Take 10 crystals that contain lithium. Their shear modulus and mean nearest-neighbour distance, as listed below, were obtained from PBE calculations in GPAW.

| crystal | shear modulus (GPa) | mean nearest-neighbour distance (Å) |
|---|---|---|
| LiAgBrCl (P4/mmm) | 11 | 2.797 |
| Li3PSe2S2 (Fmm2) | 12 | 2.271 |
| LiPSe2 (C2/m) | 13 | 2.409 |
| Li2InPb (Heusler) | 14 | 3.016 |
| LiMgSb (half-Heusler) | 17 | 2.761 |
| Li2Al2SeS3 (Pm) | 17 | 2.266 |
| LiMg2Ga (Heusler) | 20 | 2.897 |
| LiZn2Au (Heusler) | 24 | 2.699 |
| LiAl3 (I4/mmm) | 35 | 2.855 |
| LiAl5S8 (F-43m) | 38 | 2.338 |

Put the mean nearest-neighbour distance next to the shear modulus. No clear pattern shows up in this set. In the table, LiAl5S8 has the highest shear modulus. That value is 38 GPa. At the other end sits LiAgBrCl, with 11 GPa.